The following table holds calculated density and minimum direct gap for 7 crystals that contain oxygen. The calculations used PBEsol+D4 and were run in the unnamed code.

```
crystal,structure,density (g/cm³),minimum direct gap (eV)
CaO,rock salt,3.5,3.9
LaAlO3,cubic perovskite,6.7,3.5
KNa2AgO2,I4mm,3.5,2.3
KNa2AuO2,I4mm,4.9,2.3
KNa2CuO2,I4mm,3.0,1.9
KNa2LiO2,I4mm,2.1,1.9
Zn3In2O6,P3m1,6.3,0.5
```

No tendency connects the density with the minimum direct gap among these crystals.